Calculated with PW91 in VASP, the band gaps of 8 crystals that contain aluminium are summarized in the following table. Prior to these calculations, all structures were relaxed with PBE. The mean atomic mass is not a calculated quantity but follows directly from the chemical formula.

```
crystal     structure  band gap (eV)  mean atomic mass (u)
AlN          wurtzite           4.06                  20.5
AlGa3B2P6          Cm           0.90                  37.0
LuYAl2O6       P4/mmm           2.98                  41.4
YAlSi            Cmcm           0.00                  48.0
Zr3TiZnAl3         Pm           0.00                  58.5
Zr3TiAl3Sn         Pm           0.00                  65.1
AlIn             Cmcm           0.00                  70.9
AlIn5As3P3         Cm           0.27                  76.6
```

Across the table, mean atomic mass and band gap broadly move in opposite directions. Exceptions do occur. AlIn5As3P3 has a higher mean atomic mass than YAlSi (76.6 u against 48.0 u), yet its band gap is larger (0.27 eV against 0.00 eV). Not all of these crystals are necessarily accessible, since calculations of this kind do not address whether they can be made, and some exist only on paper.